This section collects effective electron mass and band gap for 7 crystals that contain oxygen. The values are results of TASK calculations carried out with GPAW 26.7.0. Structural relaxation had been done separately, with PBEsol, prior to the calculations reported here. The mean atomic mass listed in the table is not a calculated result. It follows directly from the chemical formula.

| crystal | electron mass (mₑ) | band gap (eV) | mean atomic mass (u) |
|---|---|---|---|
| Sc3BiO6 (R3) | 1.39 | 4.10 | 43.98 |
| Al2Ag2SO3 (C2) | 0.34 | 2.02 | 43.72 |
| HfSi2SnO8 (Immm) | 0.41 | 4.32 | 40.11 |
| Ga2O3 (C2/m) | 0.29 | 3.95 | 37.49 |
| CaZrO3 (cubic perovskite) | 0.55 | 4.66 | 35.86 |
| Li8SnO6 (R-3) | 0.72 | 5.85 | 18.01 |
| BeO (wurtzite) | 0.57 | 9.89 | 12.51 |

There is a general tendency for the mean atomic mass to be lower in crystals whose band gap is larger. Against this trend, Sc3BiO6 has a larger band gap than Al2Ag2SO3 (4.10 eV versus 2.02 eV), and still the mean atomic mass of Sc3BiO6 is higher: 43.98 u against 43.72 u. Among these crystals, BeO has the largest band gap (9.89 eV), while Al2Ag2SO3 has the smallest (2.02 eV).